### Degree of spin polarisation near the Fermi level and net spin moment per atom of crystals that contain barium

For 6 crystals that contain barium, degree of spin polarisation near the Fermi level and net spin moment per atom were calculated with PW91 in VASP, and the table gives the results. The crystal structures were relaxed beforehand with PBE.

\begin{tabular}{lrr}
\hline
crystal & degree of spin polarisation (\%) & net moment per atom (μB) \\
\hline
Ba2CuI2Cl4 (I4/mmm) & 7 & 0.04 \\
BaVS3 (P6\_3/mmc) & 81 & 0.15 \\
Ba2VAlSe6 (P4/mmm) & 48 & 0.07 \\
Ba2MnCrO6 (P-3m1) & 78 & 0.36 \\
Ba2RuSnO6 (P4/mmm) & 43 & 0.20 \\
Ba2RuO4 (I4/mmm) & 3 & 0.05 \\
\hline
\end{tabular}

Of all entries, BaVS3 has the highest degree of spin polarisation near the Fermi level (81 %) and Ba2RuO4 the lowest (3 %). Broadly, degree of spin polarisation near the Fermi level rises with net spin moment per atom. Ba2MnCrO6 and BaVS3 go against this tendency. The net spin moment per atom of Ba2MnCrO6 is 0.36 μB and that of BaVS3 is 0.15 μB, but the degree of spin polarisation near the Fermi level of Ba2MnCrO6, 78 %, is lower than that of BaVS3, 81 %.